Calculations with PBE in FLEUR gave the band gaps of the 10 crystals of space group C2/m that contain oxygen shown below. Relaxation of the structures was done separately, with PBEsol, before the present calculations. The mean atomic mass follows directly from each formula and is not a calculated quantity.

```
crystal     mean atomic mass (u)  band gap (eV)
Al2O3                         20          4.660
Si3CO8                        19          3.102
SiGe3O8                       31          2.348
MgZnO2                        30          2.260
Na2Al3AgO6                    28          2.188
Sn2OF5                        44          1.928
AlIn2Cu3O6                    45          0.799
LiGaCo2O4                     32          0.000
Au4PBrO4                      96          0.000
Sr2RuSnO6                     49          0.000
```

Where the band gap is larger, the mean atomic mass is mostly lower. SiGe3O8 and Na2Al3AgO6 depart from this. SiGe3O8 has the larger band gap (2.348 eV against 2.188 eV), yet its mean atomic mass is higher (31 u against 28 u). Another case concerns AlIn2Cu3O6 and LiGaCo2O4. The band gap is larger for AlIn2Cu3O6 (0.799 eV versus 0.000 eV), and yet the mean atomic mass of AlIn2Cu3O6 (45 u) is higher than that of LiGaCo2O4 (32 u).